# Table of formation energy, volume per atom and elastic constant C13: crystals that contain palladium

The following table gives formation energy, volume per atom and elastic constant C13 for 17 crystals that contain palladium. These are calculated values, obtained with MACE at the MACE-MPA-0 level. Mean atomic masses are taken from the formulae rather than from the calculations.

| crystal | structure | formation energy (eV/atom) | volume per atom (Å³) | C13 (GPa) | mean atomic mass (u) |
|---|---|---|---|---|---|
| Au3Pd3Sb2 | R-3m | -0.20 | 18.72 | 74.42 | 144.21 |
| Au3Pd3Sn2 | P-6m2 | -0.27 | 18.00 | 101.15 | 143.45 |
| MnPdPt2 | P4mm | -0.21 | 15.24 | 169.52 | 137.88 |
| Cu2Au4Pd3Sn3 | P3m1 | 0.02 | 20.38 | 69.22 | 132.53 |
| PdIrGe | P4/nmm | -0.26 | 16.12 | 121.22 | 123.76 |
| Cd2Ag4AuPd | R-3m | -0.10 | 18.35 | 53.15 | 119.96 |
| Pd5Sn | R32 | -0.33 | 16.21 | 101.36 | 108.47 |
| CoNi4Pd8Pt3 | R3m | 0.03 | 14.23 | 119.86 | 108.14 |
| ZnCd2Ag4Pd | R-3m | -0.09 | 17.92 | 50.40 | 103.51 |
| PdRuGe | P6_3/mmc | -0.13 | 14.25 | 177.17 | 93.37 |
| PdMoGe | P4/nmm | -0.21 | 15.77 | 86.62 | 91.67 |
| NiPd | NiAs type | 0.08 | 13.39 | 108.93 | 82.56 |
| CaGa2CdPd | P4/nmm | -0.53 | 21.36 | 50.09 | 79.67 |
| CoPdGe | P6_3/mmc | -0.12 | 13.63 | 99.21 | 79.33 |
| Mn2Co3Pd3 | P-4m2 | -0.04 | 13.48 | 130.32 | 75.74 |
| Ti2MnAl2FePd2 | P-4m2 | -0.51 | 13.84 | 107.60 | 59.17 |
| Co3Pd2Si10 | C2/m | -0.37 | 14.20 | 144.09 | 44.70 |

On the whole, crystals with a larger volume per atom have a lower elastic constant C13. PdIrGe and CoPdGe are an exception: the volume per atom of PdIrGe is larger (16.12 Å³ against 13.63 Å³), but its elastic constant C13 of 121.22 GPa is higher than that of CoPdGe (99.21 GPa). Another exception concerns PdRuGe and NiPd. Although PdRuGe has the larger volume per atom of the two, 14.25 Å³ as opposed to 13.39 Å³, its elastic constant C13 of 177.17 GPa is higher than the 108.93 GPa found for NiPd. Averaged over the 3 crystals that contain cadmium, the elastic constant C13 is 51.21 GPa. For the others the mean is 115.05 GPa.